### Table of minimum direct gaps for crystals that contain silicon

Using VASP and rVV10, we calculated the minimum direct gaps for 8 crystals that contain silicon, and the table shows the results. Before these calculations, the structures had been relaxed with PBE. Mean atomic masses need no calculations of this kind, since the formula fixes them.

```
crystal,structure,minimum direct gap (eV),mean atomic mass (u)
SiGe3,Cm,0.2,61
HfSi2GeO8,I-4m2,1.2,36
Si3N4,P6_3/m,4.4,20
TiSiC2,P6_3mc,1.0,25
Si7Ge3,R3m,0.8,41
SiGe2,C2/m,0.5,58
Si2GeN4,P2_1/m,3.5,26
SiC,P6_3mc,3.3,20
```

Of all the crystals here, Si3N4 has the largest minimum direct gap (4.4 eV) and SiGe3 the smallest (0.2 eV). There is a clear tendency here for a higher mean atomic mass to come with a smaller minimum direct gap.

The trend does not hold for HfSi2GeO8 and TiSiC2. With 36 u against 25 u, HfSi2GeO8 is the one whose mean atomic mass is higher, but its minimum direct gap is larger (1.2 eV against 1.0 eV). Among the 5 crystals that contain germanium, the mean minimum direct gap is 1.2 eV. The remaining crystals average 2.9 eV.